# Calculated net spin moments per atom of crystals of space group P4/mmm that contain nickel

The table lists the net spin moments per atom of 6 crystals of space group P4/mmm that contain nickel, calculated with PBE in SIESTA 5.4.2. Before these calculations, all structures had been relaxed with PBEsol. The mean atomic mass requires no calculation beyond the formula itself.

```
crystal	mean atomic mass (u)	net moment per atom (μB)
GaNiPt6	162	0.0
AlNi6Pd	61	0.3
MnFe2Ni9	58	1.2
Mg3Mn2Ni	40	1.1
Co2Ni5Pt	76	0.9
Mn5Co4Ni	57	2.1
```

Of all entries, Mn5Co4Ni has the largest net spin moment per atom, 2.1 μB, and GaNiPt6 the smallest, 0.0 μB. Crystals with a larger net spin moment per atom mostly have a lower mean atomic mass, though not without exception. MnFe2Ni9 has a larger net spin moment per atom than Mg3Mn2Ni (1.2 μB against 1.1 μB), yet its mean atomic mass is higher: 58 u against 40 u.